Crystals that contain lead, minimum optical phonon frequencies

For 10 crystals that contain lead I calculated the minimum optical phonon frequencies with SevenNet-0, using SevenNet. The results are in the table below. The mean atomic mass column comes from the chemical formula alone.

```
crystal	structure	min. optical phonon at Γ (cm⁻¹)	mean atomic mass (u)
InFe2Co4Pb	R-3m	48.1	83.7
EuPbTe2	R-3m	41.5	153.6
Pb3SeS2	P-3m1	32.6	127.4
Cu2SnPbTe4	I-4	27.9	120.4
BaNb2PbO6	P4/mmm	-34.7	62.6
TiRuPb2O6	I4/m	-64.5	65.9
HfNbPb2O6	Fm-3m	-89.3	78.2
ZrRuPb2O6	R3m	-105.4	70.3
Al2SnPbO6	R32	-193.1	47.6
ZrTi2Pb3O9	Cmmm	-196.7	63.5
```

Of all entries, InFe2Co4Pb has the highest minimum optical phonon frequency, at 48.1 cm⁻¹, and ZrTi2Pb3O9 has the lowest, at -196.7 cm⁻¹. Sorting by minimum optical phonon frequency puts the crystals roughly, but not exactly, in order of rising mean atomic mass. One case against the trend: for BaNb2PbO6 the minimum optical phonon frequency is -34.7 cm⁻¹ and the mean atomic mass is 62.6 u, for ZrRuPb2O6 the minimum optical phonon frequency is -105.4 cm⁻¹ and the mean atomic mass is 70.3 u. The higher minimum optical phonon frequency here comes with the lower mean atomic mass. Averaged over the 6 crystals that contain oxygen, the minimum optical phonon frequency is -114.0 cm⁻¹, against 37.5 cm⁻¹ for the rest.

In the phonon table, a negative frequency stands for an imaginary one. Where one appears, the structure is not stable in this form.